**Calculated density and volume per atom for crystals of two elements**

I ran SevenNet-l3i5 calculations in SevenNet 0.13.0 for 9 crystals of two elements. The table gives their density and volume per atom.

```
crystal               density (g/cm³)  volume per atom (Å³)
Si5C7 (P3m1)                    3.230                   9.6
ScS (rock salt)                 3.590                  17.8
MoSi2 (P6_222)                  6.208                  13.6
TlBi (zinc blende)              7.750                  44.3
Mn3Ge (P6_3/mmc)                8.150                  12.1
Ga2Au (antifluorite)            9.300                  20.0
NiIr (P4/mmm)                  16.422                  12.7
IrRu (P4/mmm)                  17.037                  14.3
Au3Pt (Cu3Au type)             18.820                  17.3
```

TlBi has the largest volume per atom in the table, at 44.3 Å³. Si5C7 has the smallest, at 9.6 Å³. There is no clear link between density and volume per atom among these crystals. For reference, density is mean atomic mass over volume per atom. Using u and Å³, the factor 1.6605 turns that ratio into g/cm³.